The table lists the band gap, density, maximum zone-centre phonon frequency without LO shift and volume per atom of 9 crystals of space group Imm2, calculated with PBEsol in VASP.

```json
[
  {"crystal": "AlIn2SbN2", "band gap (eV)": 0.00, "density (g/cm³)": 6.0, "max. phonon at Γ, no LO shift (cm⁻¹)": 670.96, "volume per atom (Å³)": 18.823},
  {"crystal": "GaIn2BiSb2", "band gap (eV)": 0.00, "density (g/cm³)": 6.2, "max. phonon at Γ, no LO shift (cm⁻¹)": 193.02, "volume per atom (Å³)": 33.663},
  {"crystal": "TaNbAs2", "band gap (eV)": 0.00, "density (g/cm³)": 10.3, "max. phonon at Γ, no LO shift (cm⁻¹)": 274.40, "volume per atom (Å³)": 17.118},
  {"crystal": "Si2C", "band gap (eV)": 0.00, "density (g/cm³)": 2.9, "max. phonon at Γ, no LO shift (cm⁻¹)": 747.31, "volume per atom (Å³)": 12.833},
  {"crystal": "In5SbAs2P2", "band gap (eV)": 0.00, "density (g/cm³)": 5.3, "max. phonon at Γ, no LO shift (cm⁻¹)": 298.94, "volume per atom (Å³)": 28.257},
  {"crystal": "Ga5SbAs2P2", "band gap (eV)": 0.43, "density (g/cm³)": 5.0, "max. phonon at Γ, no LO shift (cm⁻¹)": 344.99, "volume per atom (Å³)": 22.698},
  {"crystal": "Al5SbAs2P2", "band gap (eV)": 0.84, "density (g/cm³)": 3.4, "max. phonon at Γ, no LO shift (cm⁻¹)": 424.17, "volume per atom (Å³)": 23.045},
  {"crystal": "Al3Sb2As", "band gap (eV)": 0.95, "density (g/cm³)": 4.1, "max. phonon at Γ, no LO shift (cm⁻¹)": 342.31, "volume per atom (Å³)": 27.051},
  {"crystal": "CaSc2TiO6", "band gap (eV)": 2.80, "density (g/cm³)": 3.8, "max. phonon at Γ, no LO shift (cm⁻¹)": 700.22, "volume per atom (Å³)": 12.031}
]
```

Where the density is higher, the maximum zone-centre phonon frequency without LO shift tends to be lower. AlIn2SbN2 breaks this tendency: its density is higher than that of Al3Sb2As (6.0 g/cm³ against 4.1 g/cm³), yet its maximum zone-centre phonon frequency without LO shift is higher (670.96 cm⁻¹ against 342.31 cm⁻¹). Across Al5SbAs2P2 424.17 cm⁻¹, Ga5SbAs2P2 344.99 cm⁻¹, In5SbAs2P2 298.94 cm⁻¹, where one element moves down its group, the maximum zone-centre phonon frequency without LO shift drops step by step.

Calculations of this kind do not show whether all of these crystals can be made, and some exist only on paper.